Listed here are 7 crystals that contain nitrogen together with their densities of states near the Fermi level. The values come from PBEsol calculations run in SIESTA 5.4.2. Structural relaxation was done beforehand, with LDA. The mean atomic mass comes from the formula of each crystal rather than from the calculations.

```
crystal   structure  mean atomic mass (u)  DOS within 0.2 eV of the Fermi level (states/eV per atom)
Ti2CN          R-3m                    30                                                      0.312
Nb4N3        I4/mmm                    59                                                      0.384
Mo2N       I4_1/amd                    69                                                      0.658
Sc3AuN        Pm-3m                    69                                                      1.315
WMoN2          Pnnm                    77                                                      0.413
In4As3N         R3m                    87                                                      0.096
HfCrW2N2       P4mm                   104                                                      0.350
```

Across these entries, the mean atomic mass and the density of states near the Fermi level vary without an evident pattern between them. The density of states near the Fermi level ranges from 0.096 states/eV per atom for In4As3N to 1.315 states/eV per atom for Sc3AuN.